# A table of density, band gap, volume per atom and formation energy for crystals that contain magnesium

Using PBEsol in VASP 6.6.1, we obtained the density, band gap, volume per atom and formation energy of 11 crystals that contain magnesium. The table shows them.

\begin{tabular}{lrrrr}
\hline
crystal & density (g/cm³) & band gap (eV) & volume per atom (Å³) & formation energy (eV/atom) \\
\hline
MgSc2C2 (P-3m1) & 3.5 & 0.00 & 13.114 & -0.17 \\
MgVPBr (Pmm2) & 3.2 & 0.00 & 24.269 & -0.30 \\
Mg2ZnAu3 (P-3m1) & 11.8 & 0.00 & 16.527 & -0.48 \\
Ba2Mg4Pb3Sb (P-4m2) & 6.3 & 0.00 & 29.589 & -0.47 \\
Mg3Pd (Cu3Au type) & 4.1 & 0.00 & 17.971 & -0.34 \\
Mg2Cd3Te5 (Imm2) & 5.0 & 1.28 & 33.877 & -0.55 \\
Mg8Hg4TeSe4S7 (P3m1) & 4.5 & 0.60 & 25.370 & -0.92 \\
MgHfAl2O6 (I-42m) & 6.3 & 2.94 & 9.331 & -2.97 \\
MgCdAsCl (P3m1) & 3.7 & 0.00 & 27.619 & -0.53 \\
MgCdCo2O4 (Pm) & 5.3 & 0.00 & 12.459 & -1.20 \\
MgVO3 (Cmcm) & 3.0 & 0.89 & 13.858 & -2.61 \\
\hline
\end{tabular}

A trend links the two properties. When the formation energy is higher, the band gap is usually smaller. An exception is Mg2Cd3Te5. Its formation energy of −0.55 eV/atom is higher than the −1.20 eV/atom of MgCdCo2O4. Its band gap of 1.28 eV is larger than the 0.00 eV of MgCdCo2O4. The 3 crystals that contain oxygen have a mean formation energy of −2.26 eV/atom. The others have a mean of −0.47 eV/atom. The formation energy ranges from −2.97 eV/atom for MgHfAl2O6 to −0.17 eV/atom for MgSc2C2.